Computed elastic constant C12 and elastic constant C11 of crystals of space group Pm-3m

Here 10 crystals of space group Pm-3m are listed with elastic constant C12 and elastic constant C11. These values were calculated in UPET with PET-OMat-S. No calculation enters the mean atomic mass. It is fixed by the composition.

```json
[
  {"crystal": "Mg3PH3", "C12 (GPa)": 23, "mean atomic mass (u)": 15, "C11 (GPa)": 111.5},
  {"crystal": "Mg3AsH3", "C12 (GPa)": 22, "mean atomic mass (u)": 22, "C11 (GPa)": 102.5},
  {"crystal": "Mg3SbH3", "C12 (GPa)": 19, "mean atomic mass (u)": 28, "C11 (GPa)": 83.3},
  {"crystal": "Ti3CoSi8", "C12 (GPa)": 87, "mean atomic mass (u)": 36, "C11 (GPa)": 140.2},
  {"crystal": "YTi3N4", "C12 (GPa)": 120, "mean atomic mass (u)": 36, "C11 (GPa)": 445.9},
  {"crystal": "Cr3GaN", "C12 (GPa)": 118, "mean atomic mass (u)": 48, "C11 (GPa)": 353.4},
  {"crystal": "Sc3InN", "C12 (GPa)": 52, "mean atomic mass (u)": 53, "C11 (GPa)": 209.8},
  {"crystal": "SbO", "C12 (GPa)": 58, "mean atomic mass (u)": 69, "C11 (GPa)": 207.8},
  {"crystal": "In", "C12 (GPa)": 4, "mean atomic mass (u)": 115, "C11 (GPa)": 73.4},
  {"crystal": "SiBi7", "C12 (GPa)": 2, "mean atomic mass (u)": 186, "C11 (GPa)": 126.5}
]
```

The elastic constant C12 is highest for YTi3N4 (120 GPa). It is lowest for SiBi7 (2 GPa). The table shows a tendency. As the elastic constant C12 grows, the elastic constant C11 mostly grows as well. Compare Mg3AsH3 with SiBi7. The elastic constant C12 of Mg3AsH3 is higher: 22 GPa against 2 GPa. The elastic constant C11 of Mg3AsH3 is lower: 102.5 GPa against 126.5 GPa.